The table lists the volume per atom and density of states near the Fermi level of 8 crystals that contain aluminium, calculated with PBEsol in VASP 6.6.1. Only the mean atomic mass is taken directly from the formula.

| crystal | mean atomic mass (u) | volume per atom (Å³) | DOS within 0.2 eV of the Fermi level (states/eV per atom) |
|---|---|---|---|
| EuAl2Si2 (P-3m1) | 52.42 | 20.57 | 1.15 |
| NbAl2 (fluorite) | 48.96 | 19.84 | 1.10 |
| Ti2AlCu (P2_1/m) | 46.57 | 14.88 | 0.75 |
| Al2Ni2CuIr (P-4m2) | 71.19 | 14.89 | 0.72 |
| Al3NiRh2 (P-3m1) | 57.58 | 12.78 | 0.61 |
| AlIn (CsCl type) | 70.90 | 21.45 | 0.45 |
| Al4CuAgPt2 (Cmmm) | 83.69 | 14.37 | 0.26 |
| AlSb2P3 (P3m1) | 60.57 | 26.78 | 0.19 |

In the table, the largest volume per atom belongs to AlSb2P3 (26.78 Å³) and the smallest volume per atom to Al3NiRh2 (12.78 Å³). Across these crystals, the volume per atom gives no clear indication of the density of states near the Fermi level. The mean volume per atom is 14.71 Å³ for the 3 crystals that contain copper and 20.28 Å³ for all others.